## Calculated band gaps of crystals of two elements

For 13 crystals of two elements, the band gaps were calculated in Quantum ESPRESSO at the PBE+D3(BJ) level and are listed below. The crystal structures had been relaxed with PBEsol before these calculations. No calculation is behind the mean atomic mass. It is fixed by the formula.

| crystal | structure | band gap (eV) | mean atomic mass (u) |
|---|---|---|---|
| SiO2 | Pccn | 5.66 | 20 |
| SiO2 | P6_222 | 5.64 | 20 |
| SiO2 | C222_1 | 5.64 | 20 |
| CsI | rock salt | 4.04 | 130 |
| GeO2 | P3_221 | 3.26 | 35 |
| SiC | P6_3mc | 2.24 | 20 |
| ZnS | P6_3mc | 2.23 | 49 |
| ZnS | zinc blende | 2.21 | 49 |
| SnC | wurtzite | 1.03 | 65 |
| MgTe | rock salt | 0.45 | 76 |
| SbS2 | C2/c | 0.31 | 62 |
| SbSe2 | C2/c | 0.23 | 93 |
| LaIn6 | P4/nbm | 0.00 | 118 |

- At the top of the band gap range sits SiO2 (Pccn) with 5.66 eV. At the bottom is LaIn6 with 0.00 eV.
- Where mean atomic mass is higher, band gap is usually smaller.
- One exception: CsI has the higher mean atomic mass (130 u against 62 u for SbS2), yet its band gap (4.04 eV) is larger than that of SbS2 (0.31 eV).
- For the 4 entries that contain oxygen, the mean band gap comes to 5.05 eV. For the rest it is 1.42 eV.